Calculated maximum atomic spin moment and maximum gap near the Fermi level of point defects in crystals that contain oxygen

Table entries give the maximum atomic spin moment and maximum gap near the Fermi level for 7 point defects in crystals that contain oxygen. These values come from revPBE+D3(BJ) calculations carried out in SIESTA 5.4.2. The geometries used here come from an earlier relaxation with PBE.

```json
[
  {"crystal": "BeO", "crystal structure": "wurtzite", "defect": "6.25% Li, +2.4% biaxial strain in the (0001) plane", "max. spin moment of an atom (μB)": 0.23, "max. gap near the Fermi level (eV)": 6.9},
  {"crystal": "MgZn2O3", "crystal structure": "Pmm2", "defect": "N-doped, cell of 48 atoms", "max. spin moment of an atom (μB)": 0.65, "max. gap near the Fermi level (eV)": 1.0},
  {"crystal": "KIO4", "crystal structure": "I4_1/a", "defect": "Cu interstitial, cell of 25 atoms", "max. spin moment of an atom (μB)": 0.42, "max. gap near the Fermi level (eV)": 0.8},
  {"crystal": "MgGeO3", "crystal structure": "Cm", "defect": "Mg vacancy (6-fold site), cell of 29 atoms", "max. spin moment of an atom (μB)": 0.87, "max. gap near the Fermi level (eV)": 0.7},
  {"crystal": "LiO", "crystal structure": "P6_3/mmc", "defect": "N-doped, cell of 32 atoms", "max. spin moment of an atom (μB)": 0.59, "max. gap near the Fermi level (eV)": 0.7},
  {"crystal": "Zn3CdO4", "crystal structure": "P3m1", "defect": "Cd vacancy, cell of 31 atoms", "max. spin moment of an atom (μB)": 0.45, "max. gap near the Fermi level (eV)": 0.6},
  {"crystal": "MgCd2O3", "crystal structure": "P-3m1", "defect": "Mg vacancy, cell of 23 atoms", "max. spin moment of an atom (μB)": 0.25, "max. gap near the Fermi level (eV)": 0.3}
]
```

No clear trend connects the maximum gap near the Fermi level with the maximum atomic spin moment here. The maximum atomic spin moment ranges from 0.23 μB for BeO with 6.25% Li to 0.87 μB for the Mg vacancy in MgGeO3.